The band gap and ionisation energy of films with (10-11) faces that contain oxygen

For 6 films with (10-11) faces that contain oxygen, the band gap and ionisation energy were calculated with PBE using SIESTA 5.4.2, and the results are collected in the following table.

```
crystal            crystal structure                    film  band gap (eV)  ionisation energy (eV)
In2O3(10-11)                    R-3c                   6.9 Å          1.653                   7.791
TiO2(10-11)                   P3_121                   7.8 Å          3.345                   7.776
LiNbO3(10-11)                    R-3                   4.3 Å          3.145                   6.899
NaNbO3(10-11)                    R-3                  17.9 Å          3.779                   6.211
Na2Nb2SO5(10-11)                   –   9 Å, S at the surface          2.745                   6.082
Na2Nb2SeO5(10-11)                  –  9 Å, Se at the surface          2.415                   6.046
```

Here, band gap and ionisation energy vary without any clear connection between them. At one end of the range lies NaNbO3(10-11), with a band gap of 3.779 eV. At the other lies In2O3(10-11), with 1.653 eV.